**Table of computed substitution energy, distance to the site's neighbours and change in volume per atom for point defects in crystals that contain copper**

The table lists the substitution energy, distance to the site's neighbours and change in volume per atom of 10 point defects in crystals that contain copper. We calculate all values with MACE-MPA-0+D3(BJ) in MACE.

| crystal | crystal structure | defect | substitution energy (eV) | mean distance to neighbours (Å) | change in volume (%) |
|---|---|---|---|---|---|
| AlGaCu2O4 | P-3m1 | Si-doped, cell of 32 atoms | -1.61 | 1.825 | -1.85 |
| Cu2ZnSnSe4 | I-42m | O-doped, cell of 32 atoms | -0.96 | 2.071 | -3.74 |
| Cu2AgPS4 | I-42m | Mn-doped, cell of 32 atoms | -0.18 | 2.362 | 1.19 |
| TaCuS3 | Pnma | Nb-doped, cell of 40 atoms | 0.25 | 2.561 | -0.14 |
| CuBiSCl2 | Cmcm | Se-doped, cell of 30 atoms | 0.30 | 2.414 | 1.01 |
| CuP2 | P2_1/c | Ag-doped, cell of 24 atoms | 0.49 | 2.512 | 1.89 |
| Mg2GaCuSe4 | I-42m | I-doped, cell of 40 atoms | 0.60 | 2.842 | 1.28 |
| CuBS2 | I-42d | Cl-doped, cell of 32 atoms | 0.66 | 2.149 | 1.23 |
| GaCuSe2 | I-42d | Sn-doped, cell of 32 atoms | 1.03 | 2.617 | 1.51 |
| GaCuO2 | Pna2_1 | S-doped, cell of 32 atoms | 1.44 | 2.220 | 2.22 |

The change in volume per atom and the substitution energy follow a common trend: where the change in volume per atom is larger, the substitution energy is usually higher too. One exception is Ag-doped CuP2: its change in volume per atom is larger than that of Cl-doped CuBS2 (1.89 % against 1.23 %), yet its substitution energy is lower (0.49 eV against 0.66 eV). With 1.44 eV, S-doped GaCuO2 reaches the highest substitution energy of the set. Si-doped AlGaCu2O4 marks the other end with -1.61 eV.